We ran PBE0 calculations in VASP 6.6.1 for 14 crystals that contain arsenic. The table shows the resulting band gaps. We did not relax the structures with the same method. The relaxation was done before, with PBE. The column with mean atomic mass is not a result of the calculations. It follows directly from the formula.

```
crystal     structure  mean atomic mass (u)  band gap (eV)
RbAsF6            R-3                    34           8.08
NaAsF6            R-3                    26           7.80
PbSbAsO6         P312                    56           3.87
NbSb2AsO10       Amm2                    41           3.52
HgAs2O6         P-31m                    50           2.88
Al3AsP2         I-4m2                    36           2.88
Al4As3P         I-42m                    45           2.77
Ga3AsP2         I-4m2                    58           2.60
TiTlAsSe5         P-1                    90           2.29
Al3SbAs2         P3m1                    59           2.04
BaLa3As3S       P-6m2                   101           1.94
TaPb2AsS6        C2/m                    86           1.56
In3As2P         I-4m2                    88           0.94
In2SbAs         P-4m2                   107           0.74
```

As a rule, a higher mean atomic mass comes with a smaller band gap. There may be exceptions. Not all crystals follow it. PbSbAsO6 has a higher mean atomic mass than Al3AsP2, 56 u versus 36 u. Its band gap, however, is larger: 3.87 eV versus 2.88 eV. Of all crystals in the table, RbAsF6 has the largest band gap (8.08 eV). In2SbAs has the smallest band gap (0.74 eV).